**Minimum direct gap, effective electron mass and density of crystals that contain silicon**

The minimum direct gap, effective electron mass and density in this table come from PBEsol+D3 calculations in SIESTA and cover 13 crystals that contain silicon. I took the mean atomic mass straight from the formula, not from the calculations.

```json
[
  {"crystal": "SiO2 (P6_3/mmc)", "mean atomic mass (u)": 20, "minimum direct gap (eV)": 6.10, "electron mass (mₑ)": 2.4, "density (g/cm³)": 1.9},
  {"crystal": "Na2SiO3 (Cmc2_1)", "mean atomic mass (u)": 20, "minimum direct gap (eV)": 4.35, "electron mass (mₑ)": 0.5, "density (g/cm³)": 2.7},
  {"crystal": "Si2GeO6 (C222)", "mean atomic mass (u)": 25, "minimum direct gap (eV)": 4.51, "electron mass (mₑ)": 1.7, "density (g/cm³)": 2.9},
  {"crystal": "SiC (zinc blende)", "mean atomic mass (u)": 20, "minimum direct gap (eV)": 4.45, "electron mass (mₑ)": 0.3, "density (g/cm³)": 3.2},
  {"crystal": "CaSi2O5 (C2/c)", "mean atomic mass (u)": 22, "minimum direct gap (eV)": 5.20, "electron mass (mₑ)": 0.4, "density (g/cm³)": 3.7},
  {"crystal": "Cs2SiF6 (Fm-3m)", "mean atomic mass (u)": 45, "minimum direct gap (eV)": 7.53, "electron mass (mₑ)": 0.5, "density (g/cm³)": 4.2},
  {"crystal": "Si4SnC5 (I-4m2)", "mean atomic mass (u)": 29, "minimum direct gap (eV)": 1.10, "electron mass (mₑ)": 0.3, "density (g/cm³)": 4.2},
  {"crystal": "CaSiO3 (cubic perovskite)", "mean atomic mass (u)": 23, "minimum direct gap (eV)": 4.91, "electron mass (mₑ)": 0.5, "density (g/cm³)": 4.2},
  {"crystal": "ZnSiN2 (Pna2_1)", "mean atomic mass (u)": 30, "minimum direct gap (eV)": 3.82, "electron mass (mₑ)": 0.3, "density (g/cm³)": 4.9},
  {"crystal": "ZnCdSi2As4 (I-4)", "mean atomic mass (u)": 67, "minimum direct gap (eV)": 1.00, "electron mass (mₑ)": 0.1, "density (g/cm³)": 4.9},
  {"crystal": "SiPbCS (R3m)", "mean atomic mass (u)": 70, "minimum direct gap (eV)": 0.48, "electron mass (mₑ)": 0.3, "density (g/cm³)": 5.4},
  {"crystal": "Ag2SiF6 (Fm-3m)", "mean atomic mass (u)": 40, "minimum direct gap (eV)": 2.63, "electron mass (mₑ)": 0.5, "density (g/cm³)": 5.5},
  {"crystal": "SiGe3O8 (Immm)", "mean atomic mass (u)": 31, "minimum direct gap (eV)": 1.91, "electron mass (mₑ)": 0.3, "density (g/cm³)": 5.7}
]
```

Where the density is higher, the mean atomic mass is usually higher too. One exception is SiGe3O8: its density is higher than that of ZnCdSi2As4 (5.7 g/cm³ against 4.9 g/cm³), yet its mean atomic mass is lower (31 u against 67 u).

Volume per atom: 22.390 Å³ for ZnCdSi2As4, 9.092 Å³ for SiGe3O8. This is why ZnCdSi2As4 ends up less dense despite its heavier atoms. Density is mass per atom divided by volume per atom, and the volume ratio wins. ZnSiN2 and Cs2SiF6 likewise do not fit. Of the two, ZnSiN2 has the higher density, 4.9 g/cm³ as opposed to 4.2 g/cm³, yet I get a mean atomic mass of 30 u for ZnSiN2, which is lower than the 45 u of Cs2SiF6. Cs2SiF6 has the heavier atoms and still the lower density. Density is the mean atomic mass over the volume per atom, and each atom of Cs2SiF6 takes up more room, 18.034 Å³ compared with 10.228 Å³ for ZnSiN2. Of the entries, 6 contain oxygen. Their mean density is 3.5 g/cm³, while the other crystals come to 4.6 g/cm³. Density ranges from 1.9 g/cm³ for SiO2 up to 5.7 g/cm³ for SiGe3O8.